### Crystals of space group P3m1 that contain carbon: mean nearest-neighbour distance and formation energy

Here we give calculated mean nearest-neighbour distance and formation energy for 10 crystals of space group P3m1 that contain carbon. All values come from rev-vdW-DF2 runs in VASP.

| crystal | mean nearest-neighbour distance (Å) | formation energy (eV/atom) |
|---|---|---|
| B2CO | 1.57 | -0.83 |
| HfPbCO | 2.16 | -0.67 |
| Hf4Ge3Sn2C3 | 2.36 | 0.25 |
| Si4GeSnC4 | 1.99 | -0.07 |
| Ta2Si4GeC5 | 1.97 | 0.00 |
| TiSi3SnC3 | 2.03 | 0.01 |
| GeSn4C3 | 2.26 | 0.75 |
| SnPbSeC | 2.48 | 0.53 |
| SiGe3C2 | 2.03 | 0.34 |
| Zr4Ge3Pb4C5 | 2.38 | 0.60 |

- The largest mean nearest-neighbour distance in the table belongs to SnPbSeC (2.48 Å), the smallest to B2CO (1.57 Å).
- Looking across the table, formation energy and mean nearest-neighbour distance mostly move together, a higher formation energy usually meaning a larger mean nearest-neighbour distance.
- Compare Ta2Si4GeC5 and HfPbCO: Ta2Si4GeC5 has the higher formation energy, 0.00 eV/atom against -0.67 eV/atom, yet its mean nearest-neighbour distance of 1.97 Å is smaller than the 2.16 Å found for HfPbCO.